# How crystals of the NiAs type compare in density of states near the Fermi level, density and lattice parameter a

For 8 crystals of the NiAs type, we calculated the density of states near the Fermi level, density and lattice parameter a with r2SCAN+D3(BJ), using GPAW, and gathered the results in the table. The average atomic mass comes from the chemical formula rather than from the calculations.

\begin{tabular}{lrrrr}
\hline
crystal & mean atomic mass (u) & DOS within 0.2 eV of the Fermi level (states/eV per atom) & density (g/cm³) & a (Å) \\
\hline
GeC & 42.32 & 0.2 & 6.806 & 3.04 \\
GaTe & 98.66 & 0.2 & 6.618 & 4.03 \\
GaS & 50.89 & 0.3 & 4.795 & 3.56 \\
GaAs & 72.32 & 0.4 & 6.391 & 3.71 \\
AsS & 53.49 & 0.4 & 4.844 & 3.45 \\
ZnSe & 72.18 & 0.1 & 6.455 & 3.75 \\
GaSe & 74.35 & 0.3 & 6.083 & 3.75 \\
BeTe & 68.31 & 0.1 & 5.998 & 3.82 \\
\hline
\end{tabular}

- GaTe has the largest lattice parameter a in the table, at 4.03 Å, and GeC the smallest, at 3.04 Å.
- Crystals with a higher mean atomic mass tend to have a larger lattice parameter a as well, though not in every case.
- GaAs and BeTe go against this trend. GaAs has the higher mean atomic mass (72.32 u against 68.31 u), yet its lattice parameter a is smaller, at 3.71 Å against 3.82 Å.
- Swap one element for the next one down its group, and the lattice parameter a goes up every time: GaS 3.56 Å, GaSe 3.75 Å, GaTe 4.03 Å.